### Computed density, effective hole mass, formation energy and band gap for crystals that contain zinc

Using VASP 6.6.1 with PBE, the density, effective hole mass, formation energy and band gap were computed for 9 crystals that contain zinc. The table below summarises the results.

| crystal | structure | density (g/cm³) | hole mass (mₑ) | formation energy (eV/atom) | band gap (eV) |
|---|---|---|---|---|---|
| Mg3ZnGe4O12 | C2 | 4.5 | 2.056 | -2.00 | 2.3 |
| Mg8ZnCdO10 | P2/m | 4.4 | 1.125 | -2.39 | 2.7 |
| Mg6ZnCdO8 | C2/m | 4.6 | 1.071 | -2.30 | 2.6 |
| Zn4SiGe2SnN8 | P1 | 5.8 | 0.508 | -0.27 | 1.5 |
| BaZn4Pb7S12 | Pm | 6.2 | 0.375 | -0.70 | 1.4 |
| ZnCdSnPb2Se5 | Cm | 6.8 | 0.322 | -0.47 | 0.4 |
| MgZn3Se4 | P3m1 | 4.6 | 0.290 | -0.83 | 1.3 |
| MgZn3Se4 | P-43m | 4.6 | 0.284 | -0.83 | 1.4 |
| Zn3TeSeS | Imm2 | 5.0 | 0.230 | -0.62 | 1.0 |

- A higher density was usually found in the crystals whose formation energy was higher.
- Compared with Mg6ZnCdO8, Mg3ZnGe4O12 had a higher formation energy, -2.00 eV/atom against -2.30 eV/atom, and yet a lower density, 4.5 g/cm³ against 4.6 g/cm³, contrary to the tendency.
- A mean formation energy of -2.23 eV/atom was found for the 3 crystals that contain oxygen, against -0.62 eV/atom for the rest.
- The formation energy ranged from -2.39 eV/atom for Mg8ZnCdO10 to -0.27 eV/atom for Zn4SiGe2SnN8.

With PBE, band gaps generally come out smaller than those found by measurement.